Calculations with vdW-DF3-opt2 in Quantum ESPRESSO were carried out for 8 crystals of space group Pm-3m that contain oxygen, and the resulting lattice parameter a and density are tabulated below. No calculation is needed for the mean atomic mass, which is determined by the formula of each crystal.

| crystal | a (Å) | density (g/cm³) | mean atomic mass (u) |
|---|---|---|---|
| ZnCd3O4 | 4.65 | 7.700 | 58.3 |
| Zn3CdO4 | 4.44 | 7.089 | 46.6 |
| La4O | 5.16 | 6.892 | 114.3 |
| La3MgO | 5.09 | 5.761 | 91.4 |
| Y4O | 4.90 | 5.240 | 74.3 |
| Sc3InO | 4.41 | 5.155 | 53.1 |
| Y3MgO | 4.80 | 4.612 | 61.4 |
| Sc3AlO | 4.35 | 3.578 | 35.6 |

The lattice parameter a and the mean atomic mass are seen to rise together in most cases, so that crystals with a larger lattice parameter a tend to show a higher mean atomic mass. The trend does not hold for Zn3CdO4 and Sc3InO: although Zn3CdO4 has the larger lattice parameter a of the two (4.44 Å against 4.41 Å), its mean atomic mass of 46.6 u is lower than the 53.1 u of Sc3InO. At one end of the range lies La4O, whose lattice parameter a of 5.16 Å is the largest in the table. At the other end lies Sc3AlO, with 4.35 Å.